We run PBEsol calculations in VASP on 9 crystals of space group Pm and collect their effective hole mass, density, band gap and formation energy in the table below. The band gaps we calculate with PBEsol are usually smaller than the measured ones.

| crystal | hole mass (mₑ) | density (g/cm³) | band gap (eV) | formation energy (eV/atom) |
|---|---|---|---|---|
| BaSn2PbO6 | 1.24 | 8.1 | 0.965 | -1.891 |
| CuSiH2O4 | 1.70 | 4.3 | 0.448 | -1.583 |
| Sc6AlIn3N10 | 0.57 | 5.7 | 1.069 | -1.286 |
| ScZnAlSnN4 | 0.44 | 5.1 | 0.791 | -0.793 |
| BaSrIn2As2 | 0.23 | 5.5 | 0.311 | -0.698 |
| Mg2GeSn5O8 | 6.83 | 5.9 | 0.577 | -1.609 |
| Al5InAs6 | 0.22 | 4.1 | 1.216 | -0.385 |
| ZnPb3SeS3 | 0.62 | 6.1 | 0.724 | -0.430 |
| YAlN2 | 0.56 | 5.1 | 0.938 | -1.404 |

The effective hole mass runs from 0.22 mₑ for Al5InAs6 up to 6.83 mₑ for Mg2GeSn5O8. The table shows a clear tendency. Crystals whose formation energy is higher mostly have an effective hole mass that is smaller. Compare ZnPb3SeS3 with ScZnAlSnN4. With -0.430 eV/atom against -0.793 eV/atom, ZnPb3SeS3 has the higher formation energy, yet its effective hole mass of 0.62 mₑ comes out larger than the 0.44 mₑ we find for ScZnAlSnN4. The 3 crystals that contain oxygen have a mean effective hole mass of 3.26 mₑ, and the others have one of 0.44 mₑ. For CuSiH2O4 we find a formation energy of -1.583 eV/atom and an effective hole mass of 1.70 mₑ. For Mg2GeSn5O8 the formation energy is about the same, -1.609 eV/atom, but the effective hole mass is clearly different, 6.83 mₑ.